For 15 cobalt-doped crystals, the substitution energy and change in volume per atom were calculated with PET-OMat-S using UPET 0.3.1, and the results are collected in the table below.

\begin{tabular}{lrrrr}
\hline
crystal & crystal structure & defect & substitution energy (eV) & change in volume (\%) \\
\hline
NiTe & NiAs type & Co-doped, +0.5\% biaxial strain in the (0001) plane, cell of 32 atoms & 0.245 & -0.022 \\
SiSn & R-3m & Co-doped, cell of 28 atoms & 1.463 & -0.839 \\
Fe3Ge & Fm-3m & Co-doped, cell of 32 atoms & -0.318 & 0.107 \\
Al4CuRu & I422 & Co-doped, cell of 24 atoms & 0.328 & -2.307 \\
CuSe2 & Pa-3 & Co-doped, cell of 24 atoms & -0.724 & -1.688 \\
GaInN2 & P-4m2 & Co-doped, −2\% biaxial strain in the (001) plane, cell of 32 atoms & 2.832 & -0.074 \\
YIr2 & cubic Laves & Co-doped, cell of 24 atoms & 0.771 & -1.103 \\
BaHfAl6Ni4 & P6/mmm & Co-doped, cell of 36 atoms & 0.649 & -0.038 \\
Ti3Ir & Pm-3n & Co-doped, cell of 32 atoms & 1.861 & -0.683 \\
CuAu & P4/mmm & Co-doped, cell of 32 atoms & 0.913 & -0.068 \\
TiNiSi4 & R-3m & Co-doped, cell of 24 atoms & -0.282 & -0.451 \\
Al5FeCu4 & P4/mmm & Co-doped, cell of 40 atoms & -0.356 & 0.031 \\
NiPtSi2 & P4mm & Co-doped, cell of 32 atoms & 0.080 & -1.766 \\
Si3C & P-4m2 & Co-doped, cell of 32 atoms & -0.764 & -3.216 \\
Al3CuPt & P-3m1 & Co-doped, cell of 30 atoms & 1.476 & 0.044 \\
\hline
\end{tabular}

The change in volume per atom ranges from -3.216 % for Co-doped Si3C to 0.107 % for Co-doped Fe3Ge. No clear connection between the change in volume per atom and the substitution energy can be discerned in these data. The 4 crystals that contain silicon have a mean change in volume per atom of -1.568 %, against -0.527 % for the remaining crystals.

All defects are neutral, and their energies refer to the exchange of atoms with the pure elements.